## Minimum direct gap, ionisation energy and electron affinity of films that contain oxygen

All entries are calculated values: the minimum direct gap, ionisation energy and electron affinity of 10 films that contain oxygen, computed with optB88-vdW using SIESTA. The calculations were performed on structures relaxed beforehand with PBE.

| crystal | crystal structure | film | minimum direct gap (eV) | ionisation energy (eV) | electron affinity (eV) |
|---|---|---|---|---|---|
| HfO2(100) | P4_2/nmc | 7.2 Å | 3.83 | 6.157 | 2.4 |
| BaWO4(001) | I4_1/a | 12.9 Å | 4.40 | 6.788 | 2.4 |
| YNbO4(110) | C2/c | 4.8 Å | 3.81 | 6.307 | 2.6 |
| MgZnO2(010) | Cm | 6.6 Å | 2.26 | 5.743 | 3.5 |
| AlCuO2(11-20) | P6_3/mmc | 7.2 Å | 1.61 | 5.103 | 3.5 |
| ZrGeO4(001) | I4_1/a | 8.0 Å | 3.51 | 7.556 | 4.0 |
| HfTiO4(001) | C2/m | 6.5 Å | 3.80 | 8.531 | 4.7 |
| Ta2O5(010) | Cmmm | 19.7 Å | 1.81 | 5.693 | 4.8 |
| SiO2(0001) | P3_121 | 7.4 Å | 3.60 | 8.676 | 5.1 |
| HfGeO4(100) | Cmmm | 13.1 Å | 0.86 | 8.049 | 7.2 |

A larger minimum direct gap is, for most entries, accompanied by a smaller electron affinity. Compared with AlCuO2(11-20), SiO2(0001) combines a larger minimum direct gap (3.60 eV versus 1.61 eV) with a larger electron affinity (5.1 eV versus 3.5 eV), contrary to the tendency stated above. The comparison of HfTiO4(001) with MgZnO2(010) also departs from the trend. Although the minimum direct gap of HfTiO4(001) is larger (3.80 eV compared with 2.26 eV), its electron affinity of 4.7 eV is larger than the 3.5 eV found for MgZnO2(010).